## A table of maximum zone-centre phonon frequency without LO shift, net spin moment per atom, Young's modulus and bulk modulus for crystals of the CsCl type

For 9 crystals of the CsCl type, we calculated the maximum zone-centre phonon frequency without LO shift, net spin moment per atom, Young's modulus and bulk modulus using PBE as implemented in VASP, and the results are collected here.

```
crystal  max. phonon at Γ, no LO shift (cm⁻¹)  net moment per atom (μB)  Young's modulus (GPa)  bulk modulus (GPa)
CoGe                                    167.0                     0.423                  99.29              154.45
FeRh                                    183.6                     2.113                 204.99              196.89
FeRu                                    188.8                     1.470                 246.19              216.11
MnRu                                    220.0                     1.545                 272.97              210.02
TiCo                                    228.8                     0.423                 177.36              163.06
GaCo                                    229.4                     0.013                 176.56              177.36
CuRh                                    229.7                     0.496                 128.10              184.25
MnFe                                    263.0                     1.562                 253.33              225.54
AlFe                                    346.4                     0.348                 248.22              176.57
```

Among these crystals, FeRh has the largest net spin moment per atom (2.113 μB) and GaCo the smallest (0.013 μB). The net spin moment per atom and the bulk modulus broadly rise together: where the net spin moment per atom is larger, the bulk modulus is mostly higher. The trend does not hold for CoGe and GaCo. Although CoGe has the larger net spin moment per atom (0.423 μB versus 0.013 μB), its bulk modulus of 154.45 GPa is lower than the 177.36 GPa of GaCo. For the 3 crystals that contain cobalt, the net spin moment per atom averages 0.286 μB. The other crystals average 1.256 μB.